# Calculation of density of states near the Fermi level, net spin moment per atom and work function for films with (110) faces

Calculated values of the density of states near the Fermi level, net spin moment per atom and work function are reported here for 10 films with (110) faces. All calculations were carried out in GPAW at the PBE level. All calculations were performed on structures previously relaxed with PBEsol.

| crystal | crystal structure | film | DOS within 0.2 eV of the Fermi level (states/eV per atom) | net moment per atom (μB) | work function (eV) |
|---|---|---|---|---|---|
| Ni2Pt(110) | – | 7 Å, Pt at the surface | 1.671 | 0.6 | 5.217 |
| NiAg(110) | – | 8 Å, Ag at the surface | 1.402 | 0.2 | 4.678 |
| MnRh2Re(110) | – | 8 Å, Re at the surface | 1.212 | 0.7 | 5.084 |
| Co(110) | fcc | 4.9 Å | 1.185 | 1.7 | 3.398 |
| MnCo2Ge(110) | Heusler | 4.0 Å | 1.048 | 1.1 | 4.494 |
| FeCo3(110) | Pmmm | 6.0 Å | 0.946 | 1.9 | 3.785 |
| Mn2AlAu(110) | Pmmm | 4.5 Å | 0.917 | 1.8 | 4.501 |
| Ti2Co3Pt(110) | – | 12 Å, Pt at the surface | 0.809 | 0.2 | 4.879 |
| V2Ni3Pt3Si3Ge(110) | – | 7 Å, V at the surface | 0.803 | 0.2 | 4.723 |
| FeCo(110) | CsCl type | 5.9 Å | 0.782 | 2.2 | 3.914 |

The smallest work function was calculated for Co(110) and the largest for Ni2Pt(110), with values of 3.398 eV and 5.217 eV respectively. A tendency is seen for the work function to fall as the net spin moment per atom rises: a larger net spin moment per atom mostly goes with a smaller work function. One exception is given by MnRh2Re(110), whose net spin moment per atom (0.7 μB) is larger than that of NiAg(110) (0.2 μB) while its work function (5.084 eV) is larger than that of NiAg(110) (4.678 eV). Averaged over the 5 crystals that contain cobalt, the work function is 4.094 eV, while the remaining crystals average 4.841 eV.